This table collects calculated band gap, density and lattice parameter a for 7 crystals of space group P2. The method throughout is PBEsol, and the program is CP2K.

```
crystal	band gap (eV)	density (g/cm³)	a (Å)
LuScNb2O8	3.5	6.221	4.92
TaNbGa2O8	3.2	7.021	4.61
LuScTaNbO8	3.7	7.243	4.90
ZrWSi4	0.0	7.265	4.80
LaLuTaNbO8	3.4	7.816	5.16
Hf2SiPbO8	2.0	8.796	4.72
Hf2WSiO8	0.0	9.118	4.57
```

The lattice parameter a ranges from 4.57 Å for Hf2WSiO8 to 5.16 Å for LaLuTaNbO8. As a rule, crystals with a larger lattice parameter a also have a larger band gap, though the tendency is not strict. Compare ZrWSi4 with TaNbGa2O8: the lattice parameter a of ZrWSi4 is larger (4.80 Å against 4.61 Å), while its band gap is smaller (0.0 eV against 3.2 eV). This runs against the tendency. Averaged over the 3 crystals that contain lutetium, the lattice parameter a is 4.99 Å, compared with 4.67 Å for the rest.